The table lists the mean nearest-neighbour distance and surface energy of 9 films that contain zinc, calculated with MACE-MPA-0+D3(BJ) in MACE 0.3.16.

\begin{tabular}{lrrrr}
\hline
crystal & crystal structure & film & mean nearest-neighbour distance (Å) & surface energy (J/m²) \\
\hline
Mg5ZnO6(100) & C2/m & 6.4 Å & 2.10 & 1.23 \\
ZnTe(10-10) & wurtzite & 7.4 Å & 2.60 & 0.37 \\
ZnGeN2(100) & Pna2\_1 & 5.5 Å & 1.84 & 1.79 \\
ZnCdTe2(010) & Cm & 6.6 Å & 2.67 & 0.37 \\
Mg3ZnO4(010) & C2/m & 7.6 Å & 2.05 & 2.38 \\
ZnHgS2(11-20) & R3m & 5.9 Å & 2.36 & 0.48 \\
MgZnO2(010) & C2/m & 4.5 Å & 2.06 & 2.23 \\
Zn3Cd2Se2S3(11-20) & R3m & 8.0 Å & 2.37 & 0.51 \\
Mg4ZnO5(110) & I4/mmm & 8.5 Å & 2.10 & 1.16 \\
\hline
\end{tabular}

On the whole, the crystals whose surface energy is higher are those whose mean nearest-neighbour distance is smaller. Mg3ZnO4(010) and ZnGeN2(100) go against this tendency. The surface energy of Mg3ZnO4(010) is higher (2.38 J/m² against 1.79 J/m²), while its mean nearest-neighbour distance is larger: 2.05 Å against 1.84 Å. Grouping the table shows a mean surface energy of 1.75 J/m² among the 4 crystals that contain oxygen and of 0.70 J/m² among the remainder.